## Ionisation energy and minimum direct gap of films that contain oxygen

The table lists the ionisation energy and minimum direct gap of 11 films that contain oxygen, calculated with PBEsol in CP2K. Crystal structures come from a prior relaxation with r2SCAN.

| crystal | crystal structure | film | ionisation energy (eV) | minimum direct gap (eV) |
|---|---|---|---|---|
| MgBi2O6(100) | P4_2/mnm | 9.7 Å | 7.8 | 0.5 |
| LiSbO3(11-20) | R-3 | 7.8 Å | 7.5 | 2.1 |
| TiO2(11-20) | P6_222 | 6.7 Å | 6.9 | 2.7 |
| ScNbO4(001) | P2/c | 10.1 Å | 6.9 | 3.0 |
| KClO3(010) | P2_1/m | 11.2 Å | 6.7 | 5.1 |
| LiGaPb2O6(10-10) | P-31m | 14.0 Å | 6.1 | 0.2 |
| Sr2TaGaO6(100) | I4/m | 8.3 Å | 5.8 | 3.0 |
| AlInCu2O4(10-10) | P-3m1 | 8.0 Å | 4.9 | 0.8 |
| KLaTiO4(100) | P4/nmm | 7.6 Å | 4.6 | 3.0 |
| BaO2(001) | I4/mmm | 13.5 Å | 4.4 | 2.2 |
| CsO(010) | Immm | 6.4 Å | 1.8 | 0.7 |

The largest minimum direct gap belongs to KClO3(010), the smallest to LiGaPb2O6(10-10). Knowing the ionisation energy of a crystal in this table says little about its minimum direct gap.